GPAW 26.7.0 calculations at the MS2 level gave the effective electron mass, band gap and effective hole mass of the 7 crystals of space group R3 listed here. Structure relaxation was done separately, with r2SCAN. No calculation enters the mean atomic mass, which follows from the formula.

```json
[
  {"crystal": "Sc2GaInO6", "electron mass (mₑ)": 0.405, "mean atomic mass (u)": 37.04, "band gap (eV)": 3.511, "hole mass (mₑ)": 2.04},
  {"crystal": "LuAlGa2O6", "electron mass (mₑ)": 0.307, "mean atomic mass (u)": 43.74, "band gap (eV)": 3.419, "hole mass (mₑ)": 2.05},
  {"crystal": "Sc2GaInS6", "electron mass (mₑ)": 0.500, "mean atomic mass (u)": 46.68, "band gap (eV)": 1.983, "hole mass (mₑ)": 1.75},
  {"crystal": "LuAlGa2S6", "electron mass (mₑ)": 0.242, "mean atomic mass (u)": 53.38, "band gap (eV)": 1.518, "hole mass (mₑ)": 0.96},
  {"crystal": "Sc2GaInSe6", "electron mass (mₑ)": 0.276, "mean atomic mass (u)": 74.83, "band gap (eV)": 1.255, "hole mass (mₑ)": 1.35},
  {"crystal": "LuAlGa2Se6", "electron mass (mₑ)": 0.117, "mean atomic mass (u)": 81.52, "band gap (eV)": 0.706, "hole mass (mₑ)": 0.77},
  {"crystal": "Ge7C5", "electron mass (mₑ)": 0.331, "mean atomic mass (u)": 47.37, "band gap (eV)": 0.689, "hole mass (mₑ)": 0.30}
]
```

Crystals with a higher mean atomic mass mostly have a smaller effective electron mass. Compare Sc2GaInS6 and Sc2GaInO6: the mean atomic mass is 46.68 u against 37.04 u, the effective electron mass 0.500 mₑ against 0.405 mₑ, so Sc2GaInS6 combines a higher mean atomic mass with an effective electron mass that is larger. Whether every crystal listed can be made is not settled by these calculations. Some are known only on paper.